Computed bulk modulus and maximum zone-centre phonon frequency without LO shift across crystals of space group Imm2

Calculated with PBEsol in VASP, the bulk modulus and maximum zone-centre phonon frequency without LO shift of 9 crystals of space group Imm2 are collected in the table below.

```
crystal     bulk modulus (GPa)  max. phonon at Γ, no LO shift (cm⁻¹)
VMoN2                    371.6                                 640.8
GaIn2AsN2                107.4                                 558.5
Si3Ge2Sn                  73.4                                 452.7
Ga2In3AsP4                70.1                                 343.2
GaIn2As2P                 60.5                                 319.3
Zn2HgTe2Se                51.0                                 195.0
MgHg2Te2S                 44.3                                 322.8
Al2GaBi3                  42.7                                 278.9
MgZnHg3Te5                41.9                                 267.0
```

Where bulk modulus is higher, maximum zone-centre phonon frequency without LO shift is usually higher too. Compare Zn2HgTe2Se with Al2GaBi3. The bulk modulus of Zn2HgTe2Se is higher (51.0 GPa against 42.7 GPa), yet its maximum zone-centre phonon frequency without LO shift (195.0 cm⁻¹) is lower than that of Al2GaBi3 (278.9 cm⁻¹). Mean maximum zone-centre phonon frequency without LO shift: 261.6 cm⁻¹ for the 3 crystals that contain tellurium, 432.2 cm⁻¹ for all others.